The volume per atom, Fermi velocity and density of states near the Fermi level of 17 crystals with the Heusler structure were calculated with r2SCAN in GPAW and are gathered in the table that follows. The mean atomic mass needs no calculation of this kind, since it is fixed by the formula of each crystal.

```
crystal  volume per atom (Å³)  mean atomic mass (u)  mean Fermi velocity (×10⁵ m/s)  DOS within 0.2 eV of the Fermi level (states/eV per atom)
Li2TiAl                 14.76                 22.18                            3.57                                                        0.5
Ca2LiAl                 27.71                 28.52                            3.71                                                        0.6
LiAl2Ni                 12.50                 29.90                            9.64                                                        0.2
Li2CuSb                 15.82                 49.80                            6.18                                                        0.3
TiGaNi2                 12.43                 58.74                            3.06                                                        0.8
ScGaCu2                 14.50                 60.44                            6.47                                                        0.3
LiAg2Si                 15.24                 62.69                           11.29                                                        0.2
Al2RhRu                 13.29                 64.49                            8.85                                                        0.3
ScNi2Sn                 14.98                 70.26                            3.93                                                        0.6
TiInCu2                 14.90                 72.44                            4.82                                                        0.4
LiPd2As                 14.23                 73.68                            5.94                                                        0.5
MgInAg2                 18.74                 88.72                           14.65                                                        0.2
V2WMo                   14.48                 95.42                            6.02                                                        0.7
HfNi2Sn                 15.11                103.65                            4.24                                                        0.5
YCu2Pb                  18.89                105.80                            9.08                                                        0.3
LiPt2Ge                 13.84                117.43                            6.48                                                        0.5
Ta2VOs                  15.76                150.77                            4.60                                                        0.6
```

Of the crystals in the table, Ca2LiAl has the largest volume per atom, at 27.71 Å³, and TiGaNi2 has the smallest, at 12.43 Å³. Within this table there is no discernible connection between the density of states near the Fermi level and the volume per atom.